## Crystals of space group I4/mmm that contain molybdenum, with calculated volume per atom and density

The volume per atom and density listed here for 8 crystals of space group I4/mmm that contain molybdenum are calculated values. We obtained them with PBE in VASP. The mean atomic mass is included for reference. It follows from the formula and involves no calculation of the crystal.

\begin{tabular}{lrrr}
\hline
crystal & mean atomic mass (u) & volume per atom (Å³) & density (g/cm³) \\
\hline
MoSi3 & 45.1 & 13.85 & 5.4 \\
W2MoGe6 & 99.9 & 15.42 & 10.8 \\
WMo2 & 125.2 & 15.96 & 13.0 \\
WMo3 & 117.9 & 16.23 & 12.1 \\
W3Mo & 161.9 & 16.42 & 16.4 \\
Au2Mo & 163.3 & 17.13 & 15.8 \\
Mo3Pb & 123.8 & 17.51 & 11.7 \\
Ta3Mo & 159.7 & 17.93 & 14.8 \\
\hline
\end{tabular}

The volume per atom ranges from 13.85 Å³ for MoSi3 to 17.93 Å³ for Ta3Mo. Across the table, a larger volume per atom tends to go with a higher mean atomic mass. Mo3Pb and W3Mo go against this tendency. Mo3Pb has the larger volume per atom of the two (17.51 Å³ against 16.42 Å³), yet its mean atomic mass (123.8 u) is lower than that of W3Mo (161.9 u).